**Lattice parameter c and mean nearest-neighbour distance for a set of crystals of space group Cm**

The table below lists the lattice parameter c and mean nearest-neighbour distance of 6 crystals of space group Cm, all of which were calculated with vdW-DF3-opt1 in Quantum ESPRESSO.

```
crystal      c (Å)  mean nearest-neighbour distance (Å)
B2AsP        5.684                                 1.99
TaNb2Al7Cu2  5.047                                 2.65
CaMg3Se4     7.557                                 2.59
ZnHgSe2      7.213                                 2.49
BiSbTeSe2    7.245                                 2.93
TaNb2Al7Ni2  4.944                                 2.64
```

The lattice parameter c and the mean nearest-neighbour distance do not appear to be connected in any clear way for these crystals. Of all the entries, BiSbTeSe2 shows the largest mean nearest-neighbour distance, namely 2.93 Å, and B2AsP the smallest, namely 1.99 Å.